Computed values of mean nearest-neighbour distance and density of states near the Fermi level for crystals of three elements

Listed here are 20 crystals of three elements together with their mean nearest-neighbour distance and density of states near the Fermi level, each value having been calculated at the LDA level in SIESTA 5.4.2.

| crystal | structure | mean nearest-neighbour distance (Å) | DOS within 0.2 eV of the Fermi level (states/eV per atom) |
|---|---|---|---|
| Au3PdSb | P2/m | 2.6923 | 0.4 |
| InBAs2 | R3m | 2.2220 | 0.1 |
| SrGa2Au3 | P6/mmm | 2.7606 | 0.4 |
| InNiAg | I4mm | 2.6278 | 0.5 |
| Li2InSn | Heusler | 2.8779 | 0.3 |
| Zr2InB | P6_3/mmc | 2.5483 | 0.7 |
| ZrSiN2 | Pmmn | 1.9566 | 0.2 |
| Zn2Ga2Te5 | P-3m1 | 2.7593 | 0.4 |
| ReWTe4 | Cm | 2.6961 | 0.4 |
| Co4SiGe3 | Pm | 2.2851 | 0.8 |
| CdPbTe2 | P-6m2 | 2.8743 | 0.1 |
| HfMoC2 | R-3m | 2.2004 | 0.3 |
| Ni2Ir4Ge3 | Amm2 | 2.4698 | 0.7 |
| Zr2Hf2N3 | R3m | 2.2309 | 0.6 |
| HfSiC2 | Pmm2 | 1.8195 | 0.4 |
| Ta2NbC3 | Immm | 2.2031 | 0.3 |
| Hg3Os4Si3 | C2/m | 2.5162 | 0.6 |
| ScHfN2 | R-3m | 2.2175 | 0.2 |
| Sc3InB | Pm-3m | 2.4850 | 1.0 |
| In2NiBi2 | I4mm | 2.9186 | 0.5 |

The density of states near the Fermi level and the mean nearest-neighbour distance show no evident connection across these crystals. The mean nearest-neighbour distance ranges from 1.8195 Å for HfSiC2 to 2.9186 Å for In2NiBi2.